**Phosphorus-doped crystals that contain germanium and their computed distance to the site's neighbours and change in volume per atom**

The table lists distance to the site's neighbours and change in volume per atom for 10 phosphorus-doped crystals that contain germanium. All values were calculated with PET-MAD-S 1.6 in UPET.

| crystal | crystal structure | defect | mean distance to neighbours (Å) | change in volume (%) |
|---|---|---|---|---|
| SiGe7 | Amm2 | P-doped, cell of 32 atoms | 2.439 | 0.25 |
| Si5Ge2C3 | Cm | P-doped, cell of 30 atoms | 1.843 | 0.09 |
| Si2Ge | P3m1 | P-doped, cell of 54 atoms | 2.356 | -0.33 |
| Si15Ge | Cm | P-doped, cell of 48 atoms | 2.393 | -0.39 |
| Si12Ge3Sn | Cm | P-doped, cell of 48 atoms | 2.358 | -0.40 |
| Si5Ge | Cmc2_1 | P-doped, cell of 36 atoms | 2.372 | -0.40 |
| Si5Ge6Sn | P31m | P-doped, cell of 36 atoms | 2.436 | -0.59 |
| CdCu2GeTe4 | C2 | P-doped, +0.75% biaxial strain in the (110) plane, cell of 40 atoms | 2.351 | -1.03 |
| Si3Ge2C | P3m1 | P-doped, cell of 24 atoms | 2.273 | -1.73 |
| Si2Ge5Sn | P3m1 | P-doped, cell of 32 atoms | 2.431 | -1.90 |

P-doped SiGe7 has the largest distance to the site's neighbours in the table, at 2.439 Å. P-doped Si5Ge2C3 has the smallest, at 1.843 Å. Between the distance to the site's neighbours and the change in volume per atom, this table shows no clear connection.